Calculated lattice parameter a, density and formation energy for crystals of space group Pm-3m that contain boron

This table covers 9 crystals of space group Pm-3m that contain boron. The columns give lattice parameter a, density and formation energy, calculated with PET-OMat-S using UPET. No calculation was needed for the mean atomic mass. The formula gives it.

| crystal | a (Å) | density (g/cm³) | mean atomic mass (u) | formation energy (eV/atom) |
|---|---|---|---|---|
| TiTa3B4 | 4.5787 | 10.967 | 79.2 | −0.6254 |
| Gd3AlB | 5.0413 | 6.604 | 101.9 | −0.1347 |
| AlFe3B | 3.8045 | 6.192 | 41.1 | −0.1467 |
| La3InB | 5.3312 | 5.944 | 108.5 | −0.1760 |
| GdB6 | 4.1116 | 5.306 | 31.7 | −0.4519 |
| La3AlB | 5.2858 | 5.111 | 90.9 | −0.0212 |
| CeB6 | 4.1207 | 4.864 | 29.3 | −0.5048 |
| Sc3InB | 4.6907 | 4.191 | 52.1 | −0.3942 |
| Ti3AlB | 4.2687 | 3.872 | 36.3 | −0.3991 |

The lattice parameter a ranges from 3.8045 Å for AlFe3B to 5.3312 Å for La3InB. As a tendency, a higher mean atomic mass goes with a larger lattice parameter a. One exception involves AlFe3B and CeB6. Of the two, AlFe3B has the higher mean atomic mass, 41.1 u to 29.3 u. Its lattice parameter a, at 3.8045 Å, is smaller than the 4.1207 Å of CeB6.